Exercise: density, volume per atom and formation energy for a set of crystals of space group I-4m2

For this exercise, the density, volume per atom and formation energy of 12 crystals of space group I-4m2 were calculated with PET-OMAD-S, using UPET 0.3.1, and collected in the table below. The column for mean atomic mass did not come from the calculations. It was worked out from the formula.

| crystal | density (g/cm³) | volume per atom (Å³) | formation energy (eV/atom) | mean atomic mass (u) |
|---|---|---|---|---|
| MgCd2Se3 | 4.897 | 27.467 | −0.779 | 81.01 |
| ScAl2Ga4AsN8 | 4.919 | 11.916 | −0.689 | 35.30 |
| ScAl2Ga4SbN8 | 5.165 | 12.289 | −0.663 | 38.23 |
| Al2In2BN5 | 5.385 | 11.239 | −0.555 | 36.44 |
| Cd3Hg2Se5 | 6.626 | 28.400 | −0.416 | 113.33 |
| Al2Ga2InAs5 | 4.754 | 23.850 | −0.324 | 68.28 |
| In5As2P3 | 5.118 | 26.504 | −0.197 | 81.69 |
| Ga3BiP2 | 5.672 | 23.427 | −0.174 | 80.02 |
| Hg5Te3Se2 | 7.942 | 32.276 | −0.153 | 154.37 |
| GaIn4As4N | 5.801 | 24.120 | −0.083 | 84.27 |
| GaSi | 4.901 | 16.568 | 0.188 | 48.90 |
| Si12SnC3 | 3.072 | 16.616 | 0.291 | 30.74 |

The highest density in the table belonged to Hg5Te3Se2, at 7.942 g/cm³, while Si12SnC3 had the lowest density, at 3.072 g/cm³. Crystals with a higher density mostly had a higher mean atomic mass as well, though the tendency was not strict. This did not hold for Al2In2BN5 and MgCd2Se3. Although the density was higher for Al2In2BN5 (5.385 g/cm³) than for MgCd2Se3 (4.897 g/cm³), the mean atomic mass of Al2In2BN5 (36.44 u) was lower than that of MgCd2Se3 (81.01 u). For MgCd2Se3 the mean atomic mass was higher than for Al2In2BN5, but the density was lower. The volume per atom explained this: 27.467 Å³ for MgCd2Se3, 11.239 Å³ for Al2In2BN5. With density equal to mean atomic mass over volume per atom, the larger volume gave MgCd2Se3 the lower value. Averaged over the 3 crystals that contain selenium, the density was 6.488 g/cm³. The remaining crystals averaged 4.976 g/cm³. It should be kept in mind that calculations like these do not show whether all of these crystals can be made. Some exist only on paper.